Crystals that contain gallium compared by mean nearest-neighbour distance, density and band gap

For 17 crystals that contain gallium we tabulate the mean nearest-neighbour distance, density and band gap. These are computed results, obtained with PBEsol+D3 using GPAW. Bear in mind that the mean atomic mass is a property of the formula alone and not an output of the calculations.

```
crystal               mean nearest-neighbour distance (Å)  mean atomic mass (u)  density (g/cm³)  band gap (eV)
GaTlTeSe (R3m)                                       2.64                 120.2            6.957          0.000
GaInAs2 (P-4m2)                                      2.50                  83.6            5.550          0.000
GaBiS3 (R3c)                                         2.46                  75.0            5.810          0.936
GaInAsP (I2_12_12_1)                                 2.44                  72.6            5.095          0.488
GaAs (zinc blende)                                   2.45                  72.3            5.306          0.507
GaAs (rock salt)                                     2.64                  72.3            6.512          0.000
Ga2SeS (P-6m2)                                       2.39                  62.6            4.650          0.999
GaAlAs2 (P-4m2)                                      2.45                  61.6            4.523          1.066
Ga2AsP (C2/m)                                        2.35                  61.3            4.724          0.377
Ga3AsP2 (Cm)                                         2.38                  57.7            4.548          1.016
Ga4SbN3 (P-43m)                                      2.11                  55.3            6.091          0.000
GaS (rock salt)                                      2.58                  50.9            4.945          0.000
Ga4AsN3 (P-43m)                                      2.06                  49.5            5.855          0.000
Al2Ga4AsP5 (P1)                                      2.36                  46.9            3.768          1.444
AlGa3P4 (P-43m)                                      2.36                  45.0            3.682          1.502
AlGa3P4 (P3m1)                                       2.36                  45.0            3.679          1.353
GaBP2 (R3m)                                          2.07                  35.6            3.767          0.191
```

There is a tendency, rather than a strict rule, for a higher mean atomic mass to accompany a larger mean nearest-neighbour distance. One case running against this is GaInAsP, whose mean atomic mass (72.6 u) exceeds that of GaS (50.9 u) while its mean nearest-neighbour distance (2.44 Å) is smaller than that of GaS (2.58 Å). Compare also Ga4SbN3 with Al2Ga4AsP5. Of the two, Ga4SbN3 has the higher mean atomic mass, 55.3 u as opposed to 46.9 u, and yet the smaller mean nearest-neighbour distance, 2.11 Å as opposed to 2.36 Å.